The table gives calculated values for 13 films with (010) faces. It shows the density of states near the Fermi level, surface energy and maximum atomic spin moment. We used PBEsol in VASP for all of them.

```
crystal       crystal structure    film  DOS within 0.2 eV of the Fermi level (states/eV per atom)  surface energy (J/m²)  max. spin moment of an atom (μB)
CoNiRu(010)              P2_1/m   3.8 Å                                                        1.8                    2.9                             1.447
MnMo(010)                  Cmmm   4.2 Å                                                        1.4                    2.9                             1.328
NbMnP(010)                 Pnma   3.6 Å                                                        0.9                    2.8                             1.597
Co4Rh(010)                 Immm   3.5 Å                                                        1.4                    2.7                             1.838
FeCo(010)                P2_1/m   9.9 Å                                                        1.0                    2.7                             2.750
Fe4Ni(010)                 Fmmm   3.9 Å                                                        1.2                    2.6                             2.674
Fe3Ni2(010)                Fmmm   7.5 Å                                                        1.0                    2.6                             2.792
CoPt2Rh(010)               C2/m   8.1 Å                                                        1.7                    2.4                             2.052
NbMn(010)                  Cmmm  13.4 Å                                                        1.1                    2.2                             1.692
Al3CoNi(010)               Imm2   3.6 Å                                                        0.7                    1.9                             0.933
TiNbO4(010)                Pnc2   7.0 Å                                                        0.4                    1.3                             0.000
HfVO4(010)                 Cmmm   6.6 Å                                                        0.3                    0.6                             1.054
NaMnH4(010)                Cmmm  13.5 Å                                                        0.2                    0.1                             2.900
```

The largest maximum atomic spin moment belongs to NaMnH4(010), with 2.900 μB. The smallest maximum atomic spin moment belongs to TiNbO4(010), with 0.000 μB. In this table, the maximum atomic spin moment and the density of states near the Fermi level do not seem to be related. Taking only the 3 crystals that contain iron, the mean maximum atomic spin moment is 2.739 μB. Taking all the others, it is 1.484 μB.